# Results for point defects in crystals that contain aluminium: defect formation energy and maximum gap near the Fermi level

The table below lists the defect formation energy and maximum gap near the Fermi level of 10 point defects in crystals that contain aluminium, which I calculated with PBE in VASP.

| crystal | crystal structure | defect | defect formation energy (eV) | max. gap near the Fermi level (eV) |
|---|---|---|---|---|
| Al2GaInO6 | P-3m1 | O vacancy (next to 3 Al), cell of 29 atoms | 6.124 | 1.3 |
| AlGa5N6 | Cm | Cu interstitial, cell of 37 atoms | 5.686 | 1.6 |
| Al2InN3 | Cmc2_1 | In vacancy, cell of 47 atoms | 5.628 | 1.3 |
| ScAl3N4 | Pmm2 | N vacancy (next to 2 Al and 2 Sc), cell of 31 atoms | 4.289 | 0.9 |
| GaAlAs2 | R3m | As vacancy (next to 3 Al and 1 Ga), cell of 27 atoms | 3.917 | 0.6 |
| Al6As5P | Cm | As vacancy (site 3 of 5), cell of 23 atoms | 3.745 | 0.2 |
| Al2InP3 | Pmm2 | P vacancy (site 3 of 4), cell of 23 atoms | 3.465 | 0.5 |
| GaAlP2 | P-4m2 | P-on-Ga antisite, cell of 32 atoms | 2.605 | 0.6 |
| Al3GaSb4 | Cm | Sb-on-Al antisite (site 3 of 3), cell of 32 atoms | 1.651 | 0.4 |
| Li2AlAgN2 | Pmn2_1 | Ag vacancy, cell of 23 atoms | −0.806 | 0.5 |

Looking at the maximum gaps near the Fermi level and defect formation energies together, a larger maximum gap near the Fermi level is mostly accompanied by a higher defect formation energy. This does not hold for the Ag vacancy in Li2AlAgN2 and the As vacancy in Al6As5P. Although the maximum gap near the Fermi level of the Ag vacancy in Li2AlAgN2 is larger (0.5 eV compared with 0.2 eV), its defect formation energy of −0.806 eV is lower than the 3.745 eV of the As vacancy in Al6As5P. I find a mean maximum gap near the Fermi level of 0.4 eV for the 3 crystals that contain phosphorus, and 0.9 eV for the rest. The defect energies are for neutral defects, taking the pure elements as the source and sink of exchanged atoms.